Below are 12 crystals that contain molybdenum with their mean nearest-neighbour distance and formation energy. The values come from MACE-MPA-0 calculations in MACE. The mean atomic mass needs no calculation beyond the formula itself.

```
crystal            mean nearest-neighbour distance (Å)  mean atomic mass (u)  formation energy (eV/atom)
ZrTiMo4N6 (P3m1)                                2.1829                 50.58                     -0.6787
CrMo2 (P-3m1)                                   2.5908                 81.30                      0.4169
Zr2HfMoN4 (Cm)                                  2.2468                 64.11                     -1.1450
RuMoN2 (R-3m)                                   2.1564                 56.26                      0.2663
BaMoSb2 (I4/mmm)                                3.0138                119.20                     -0.2795
IrMo (WC type)                                  2.7398                144.09                     -0.2046
W3Mo2Si10 (Fmmm)                                2.6079                 68.28                     -0.4222
Mo2P3 (P-6m2)                                   2.3160                 56.96                     -0.5075
MoSnBr2N2 (P-6m2)                               2.3425                 67.08                     -0.0404
HfMoP2 (P-3m1)                                  2.5023                 84.10                     -0.8306
TaNbMo6 (P4/mmm)                                2.7669                106.19                     -0.0932
WMoN2 (Pmm2)                                    2.1625                 76.95                     -0.3290
```

Crystals with a larger mean nearest-neighbour distance mostly have a higher mean atomic mass as well. Mo2P3 and WMoN2 go against this: Mo2P3 has the larger mean nearest-neighbour distance (2.3160 Å against 2.1625 Å), yet its mean atomic mass is lower (56.96 u against 76.95 u). The mean nearest-neighbour distance ranges from 2.1564 Å for RuMoN2 to 3.0138 Å for BaMoSb2. The mean nearest-neighbour distance hardly differs between IrMo and TaNbMo6 (2.7398 Å, 2.7669 Å), while the mean atomic mass does: 144.09 u against 106.19 u.